## Table: maximum zone-centre phonon frequency without LO shift and mean nearest-neighbour distance for crystals that contain silicon

Below are the maximum zone-centre phonon frequency without LO shift and mean nearest-neighbour distance of 12 crystals that contain silicon. None of these numbers comes from experiment. They were all calculated in CP2K 2026.2 at the LDA level.

| crystal | structure | max. phonon at Γ, no LO shift (cm⁻¹) | mean nearest-neighbour distance (Å) |
|---|---|---|---|
| Ca6SiBiN2 | Fm-3m | 429.81 | 2.57 |
| TiSi | Cmmm | 369.94 | 2.60 |
| Si5Pb3 | Amm2 | 443.28 | 2.46 |
| Si2Sn | I-4m2 | 447.77 | 2.46 |
| ZrSi3Ge5Pb | P1 | 382.31 | 2.46 |
| SiGe5 | P-3m1 | 395.35 | 2.39 |
| Si2GeC | I-42d | 712.72 | 2.03 |
| Si5Ge | Imm2 | 510.54 | 2.34 |
| MoSiC2 | P-4m2 | 728.41 | 1.92 |
| TiSiO4 | Cmmm | 872.14 | 1.81 |
| Si4GeSn | I-4m2 | 472.52 | 2.39 |
| TiSi | P4/nmm | 305.71 | 2.62 |

The maximum zone-centre phonon frequency without LO shift and the mean nearest-neighbour distance tend to move in opposite directions in this table. A crystal with a higher maximum zone-centre phonon frequency without LO shift will most often have a smaller mean nearest-neighbour distance. A few may break the pattern. Not every pair follows the trend. For Si2Sn the maximum zone-centre phonon frequency without LO shift is 447.77 cm⁻¹ and the mean nearest-neighbour distance is 2.46 Å. For SiGe5 they are 395.35 cm⁻¹ and 2.39 Å. So Si2Sn has the higher maximum zone-centre phonon frequency without LO shift, but its mean nearest-neighbour distance is larger. Which crystal has the highest maximum zone-centre phonon frequency without LO shift? It is TiSiO4, at 872.14 cm⁻¹. The lowest belongs to TiSi (P4/nmm), at 305.71 cm⁻¹.